## Effective hole mass and effective electron mass for a set of crystals that contain germanium

For 9 crystals that contain germanium, we calculated the effective hole mass and effective electron mass with LDA as implemented in GPAW. All structures were first relaxed with PBEsol, a method other than the one used here. The mean atomic mass in the table is not a result of the calculations. It follows directly from the chemical formula.

| crystal | hole mass (mₑ) | electron mass (mₑ) | mean atomic mass (u) |
|---|---|---|---|
| Li2TiGeO5 (P4/nmm) | 1.47 | 2.359 | 24 |
| Mg2GeO4 (spinel) | 0.90 | 0.327 | 26 |
| SiGeN2O (Cm) | 1.76 | 0.412 | 29 |
| Si2GeSnO8 (P-1) | 1.35 | 0.323 | 31 |
| Si2GeSnO8 (Pmmm) | 1.41 | 0.299 | 31 |
| Ca2TiGeN4 (I-4) | 2.02 | 1.004 | 32 |
| SiGeSn2O8 (Immm) | 1.33 | 0.231 | 39 |
| SiGeSn2O8 (P3) | 2.92 | 0.642 | 39 |
| ZrGe2SnO6 (R3m) | 2.02 | 0.734 | 45 |

The largest effective hole mass in the table belongs to SiGeSn2O8 (P3), at 2.92 mₑ, and the smallest effective hole mass to Mg2GeO4, at 0.90 mₑ. A larger effective electron mass generally goes with a larger effective hole mass, although not in every case. Li2TiGeO5 and SiGeSn2O8 (P3) run against this tendency. Li2TiGeO5 has the larger effective electron mass of the two (2.359 mₑ against 0.642 mₑ), yet its effective hole mass is smaller (1.47 mₑ against 2.92 mₑ).